Calculated density of states near the Fermi level and lattice parameter a for crystals of space group P-62m that contain palladium

For 6 crystals of space group P-62m that contain palladium, PBEsol calculations in Quantum ESPRESSO yield the density of states near the Fermi level and lattice parameter a shown in the table.

| crystal | DOS within 0.2 eV of the Fermi level (states/eV per atom) | a (Å) |
|---|---|---|
| MnPdSi | 0.693 | 6.19 |
| MnPdGe | 0.355 | 7.00 |
| PdPtP | 0.576 | 6.34 |
| Al2Pd | 0.335 | 7.18 |
| NiPdP | 0.626 | 5.95 |
| TiPdSi | 0.558 | 6.39 |

Al2Pd has the largest lattice parameter a in the table, at 7.18 Å, and NiPdP the smallest, at 5.95 Å. Crystals with a higher density of states near the Fermi level mostly have a smaller lattice parameter a. Compare MnPdSi and NiPdP. The density of states near the Fermi level of MnPdSi is higher, 0.693 states/eV per atom against 0.626 states/eV per atom, yet its lattice parameter a of 6.19 Å is larger than the 5.95 Å of NiPdP.